## Band gaps across a set of crystals that contain indium

These 12 crystals that contain indium are listed with their band gaps, which we calculated with LAK in VASP. We used structures already relaxed with PBE+D3(BJ) and did not relax them again. The mean atomic mass is not a calculated result. It follows directly from the formula.

| crystal | structure | mean atomic mass (u) | band gap (eV) |
|---|---|---|---|
| KYTaInO6 | P4mm | 52.0 | 2.81 |
| InSe | C2/m | 96.9 | 1.24 |
| InSe | R3m | 96.9 | 1.10 |
| In2BiSb | P4mm | 140.1 | 0.00 |
| GaIn3TeSe3 | P3m1 | 97.3 | 0.76 |
| Ga3InS4 | P3m1 | 56.5 | 1.97 |
| In2SeS | C2/m | 85.2 | 1.17 |
| InAgCl4 | C2/m | 60.7 | 2.44 |
| InAuCl4 | C2/m | 75.6 | 1.39 |
| Ga2In2TeSeS2 | P3 | 80.0 | 0.52 |
| Ga2In2TeSeS2 | P31m | 80.0 | 0.51 |
| AlGa9In2Se3S9 | P31m | 58.7 | 2.06 |

Looking at band gap, the range runs from 0.00 eV for In2BiSb up to 2.81 eV for KYTaInO6. Band gap and mean atomic mass roughly move against each other: where the band gap is larger, the mean atomic mass is mostly lower. Take InSe (C2/m) and Ga2In2TeSeS2 (P3): the band gap is larger for InSe (C2/m) (1.24 eV against 0.52 eV), but the mean atomic mass is higher (96.9 u against 80.0 u). The 3 crystals that contain tellurium have a mean band gap of 0.60 eV. For the others it is 1.58 eV.